For 9 crystals that contain oxygen, the elastic constant C33, elastic constant C44 and transverse speed of sound were calculated with MACE-MPA-0 using MACE and are given below. The mean atomic mass is not a calculated result but follows directly from the formula.

| crystal | structure | mean atomic mass (u) | C33 (GPa) | C44 (GPa) | transverse speed of sound (km/s) |
|---|---|---|---|---|---|
| Ba2GeSnO6 | P4/mmm | 56 | 242 | 98.5 | 3.60 |
| Sr3Zr2SnO9 | P4/mmm | 47 | 299 | 71.7 | 3.98 |
| BaSr2Nb3O9 | P4/mmm | 49 | 317 | 54.0 | 3.53 |
| ZrHfTiGeO8 | I-4 | 43 | 282 | 38.1 | 2.18 |
| Ca2Cr2O5 | P4/mmm | 29 | 163 | 36.0 | 3.52 |
| LiNbO3 | R3c | 30 | 187 | 32.9 | 3.13 |
| NaInO | P4/mmm | 51 | 251 | 31.8 | 2.73 |
| LiSbO2 | R-3m | 40 | 102 | 30.7 | 1.86 |
| Au2PtSnO4 | P-3m1 | 96 | 176 | 14.0 | 1.25 |

The highest transverse speed of sound belongs to Sr3Zr2SnO9 (3.98 km/s). The lowest belongs to Au2PtSnO4 (1.25 km/s). The elastic constant C44 and the transverse speed of sound tend to rise together: a higher elastic constant C44 usually comes with a higher transverse speed of sound. The tendency fails for ZrHfTiGeO8 and LiNbO3. Although ZrHfTiGeO8 has the higher elastic constant C44, 38.1 GPa against 32.9 GPa, its transverse speed of sound of 2.18 km/s is lower than the 3.13 km/s of LiNbO3.